### Calculated net spin moment per atom outside the frozen 4f shells and volume per atom for crystals of space group C2/m that contain carbon

The net spin moment per atom outside the frozen 4f shells and volume per atom in this table come from PBE calculations in VASP 6.6.1 and cover 10 crystals of space group C2/m that contain carbon. I took the mean atomic mass straight from the formula, not from the calculations.

```
crystal       net moment per atom, without frozen 4f (μB)  volume per atom (Å³)  mean atomic mass (u)
Sm2Co18Si4C3                                         0.46                 11.55                 55.92
Pr2Mn17C2                                            0.24                 12.83                 59.04
Sm2Mn17C2                                            0.32                 12.58                 59.94
Tb2Ga3Fe14C2                                         1.22                 12.78                 63.47
Ho2Ga3Fe14C2                                         1.22                 12.71                 64.04
Ho2Fe17C                                             1.86                 12.94                 64.56
Pr7V4C9                                              0.00                 18.06                 64.91
Tb2Ho6Fe5C12                                         0.23                 14.12                 69.23
Tm4Mn2FeC6                                           0.00                 13.95                 70.27
Er7Mn4C9                                             0.00                 14.61                 74.93
```

Sm2Mn17C2 and Ho2Ga3Fe14C2 have nearly the same volume per atom (12.58 Å³ and 12.71 Å³), but clearly different net spin moments per atom outside the frozen 4f shells (0.32 μB and 1.22 μB). I see a general tendency for a larger volume per atom to go with a smaller net spin moment per atom outside the frozen 4f shells. One case against the trend: for Ho2Fe17C the volume per atom is 12.94 Å³ and the net spin moment per atom outside the frozen 4f shells is 1.86 μB, for Sm2Mn17C2 the volume per atom is 12.58 Å³ and the net spin moment per atom outside the frozen 4f shells is 0.32 μB. The larger volume per atom here comes with the larger net spin moment per atom outside the frozen 4f shells. Mean net spin moment per atom outside the frozen 4f shells: 1.10 μB for the 3 crystals that contain holmium, 0.32 μB for all others.

These calculations say nothing about whether every crystal listed here can actually be made, and some are known only on paper.